Young's modulus, effective electron mass and elastic constant C33 in a set of crystals of space group R3

This table gathers calculated Young's modulus, effective electron mass and elastic constant C33 for 8 crystals of space group R3. The calculations were done in CP2K with PBE.

```json
[
  {"crystal": "CsInPb2F6", "Young's modulus (GPa)": 24, "electron mass (mₑ)": 0.83, "C33 (GPa)": 20.77},
  {"crystal": "CsNaPb2F6", "Young's modulus (GPa)": 29, "electron mass (mₑ)": 0.72, "C33 (GPa)": 37.80},
  {"crystal": "GaIn2BiO6", "Young's modulus (GPa)": 134, "electron mass (mₑ)": 0.58, "C33 (GPa)": 168.85},
  {"crystal": "HfZn2GeO6", "Young's modulus (GPa)": 234, "electron mass (mₑ)": 0.30, "C33 (GPa)": 260.14},
  {"crystal": "MgCdSn2O6", "Young's modulus (GPa)": 145, "electron mass (mₑ)": 0.20, "C33 (GPa)": 170.44},
  {"crystal": "TiZn2GeO6", "Young's modulus (GPa)": 214, "electron mass (mₑ)": 1.42, "C33 (GPa)": 248.35},
  {"crystal": "Mg2ZrGeO6", "Young's modulus (GPa)": 189, "electron mass (mₑ)": 0.49, "C33 (GPa)": 199.79},
  {"crystal": "Mg2HfGeO6", "Young's modulus (GPa)": 202, "electron mass (mₑ)": 0.43, "C33 (GPa)": 223.46}
]
```

The highest elastic constant C33 belongs to HfZn2GeO6 (260.14 GPa). The lowest elastic constant C33 belongs to CsInPb2F6 (20.77 GPa). If we line the crystals up by Young's modulus, they are also lined up by elastic constant C33, with no crystal out of place. Taking only the 4 crystals that contain germanium, we get a mean elastic constant C33 of 232.94 GPa. The other crystals give 99.47 GPa.